Calculated mean nearest-neighbour distance, surface energy, band gap and electron affinity of films with (11-20) faces that contain arsenic

Here you'll find 14 films with (11-20) faces that contain arsenic. For each, the mean nearest-neighbour distance, surface energy, band gap and electron affinity were calculated with PBEsol in GPAW.

```
crystal,crystal structure,film,mean nearest-neighbour distance (Å),surface energy (J/m²),band gap (eV),electron affinity (eV)
Al3AsP2(11-20),P3m1,5.9 Å,2.36,0.97,0.278,5.221
Al3As2P(11-20),P3m1,5.9 Å,2.40,0.91,0.261,5.181
AlGa4As5(11-20),R3m,8.1 Å,2.45,0.70,0.946,4.125
Al3AsN2(11-20),P3m1,6.5 Å,1.95,0.69,0.482,4.074
Al2Ga2InAs5(11-20),R3m,8.1 Å,2.46,0.66,0.999,4.136
AlAs(11-20),wurtzite,4.0 Å,2.41,0.66,1.973,3.781
AlBAs2(11-20),R3m,7.4 Å,2.15,0.65,0.646,4.484
GaAlAs2(11-20),R3m,4.0 Å,2.41,0.62,1.673,3.784
In2AsP(11-20),R3m,8.5 Å,2.55,0.60,1.061,4.009
GaAs(11-20),wurtzite,8.0 Å,2.44,0.60,1.377,3.851
AlInAs2(11-20),R3m,4.2 Å,2.46,0.54,1.668,3.730
Ga3Sb2As(11-20),P3m1,4.2 Å,2.51,0.47,1.110,3.880
Al2BiAs(11-20),R3m,4.2 Å,2.49,0.45,1.495,3.631
K4ZnAsP(11-20),R3m,5.6 Å,2.74,0.25,0.602,1.510
```

On the whole, a larger band gap goes along with a smaller electron affinity in this table. Compare GaAs(11-20) with K4ZnAsP(11-20). Although the band gap of GaAs(11-20) is larger (1.377 eV against 0.602 eV), its electron affinity is larger, at 3.851 eV against 1.510 eV. Among these, AlAs(11-20) has the largest band gap (1.973 eV) and Al3As2P(11-20) has the smallest band gap (0.261 eV).